## Calculated effective electron mass and minimum direct gap of crystals that contain zirconium

The following table covers 8 crystals that contain zirconium. The effective electron mass and minimum direct gap given there were calculated in Elk with PBE. The structures were not relaxed in these calculations but had been relaxed with PBEsol before.

```
crystal,structure,electron mass (mₑ),minimum direct gap (eV)
ZrSe2,P4_2/nmc,0.1,0.5
ZrSnO3,cubic perovskite,0.3,1.8
PbZrO3,cubic perovskite,0.3,2.5
CaZrO3,cubic perovskite,0.5,3.7
KNaZrN2,P-4m2,0.5,1.8
Li2ZrN2,P-3m1,0.7,2.4
ZrO2,P4_2/nmc,0.8,4.2
ZrO2,fluorite,0.8,3.9
```

There is a general tendency for the minimum direct gap to be larger where the effective electron mass is larger. An exception can be seen in KNaZrN2, whose effective electron mass (0.5 mₑ) is larger than that of PbZrO3 (0.3 mₑ), while its minimum direct gap (1.8 eV) is smaller than that of PbZrO3 (2.5 eV). Averaged over the 5 crystals that contain oxygen, the minimum direct gap is 3.2 eV. For the remaining crystals it is 1.6 eV. The minimum direct gap ranges from 0.5 eV for ZrSe2 to 4.2 eV for ZrO2 (P4_2/nmc).